Calculations with PET-OMAD-S in UPET were carried out for 15 crystals of two elements. The table lists the resulting volumes per atom. The mean atomic mass was not a result of the calculations. It followed from the chemical formula.

| crystal | structure | volume per atom (Å³) | mean atomic mass (u) |
|---|---|---|---|
| GaH3 | Fd-3m | 12.560 | 18.2 |
| V2O5 | Pmmn | 12.843 | 26.0 |
| ScSi2 | Cmcm | 16.242 | 33.7 |
| GeO2 | rutile | 9.418 | 34.9 |
| Si4Ge | R-3m | 20.488 | 37.0 |
| Ge3N4 | I-43d | 11.279 | 39.1 |
| Si2Ge | C2/c | 20.794 | 42.9 |
| AlAg | P-3m1 | 16.265 | 67.4 |
| LaP | rock salt | 26.929 | 84.9 |
| PtP2 | Pa-3 | 15.395 | 85.7 |
| CuPd3 | Cu3Au type | 13.809 | 95.7 |
| Ge3Sb4 | Fd-3m | 28.094 | 100.7 |
| LuS | zinc blende | 25.295 | 103.5 |
| SbTe4 | P4/mcc | 30.907 | 126.4 |
| TaSn | WC type | 27.752 | 149.8 |

The upper end of the volume per atom range was 30.907 Å³, for SbTe4. The lower end was 9.418 Å³, for GeO2. Crystals with a higher mean atomic mass generally had a larger volume per atom as well. Against the tendency, CuPd3 shows a higher mean atomic mass than Si4Ge (95.7 u vs. 37.0 u), while its volume per atom is smaller (13.809 Å³ vs. 20.488 Å³).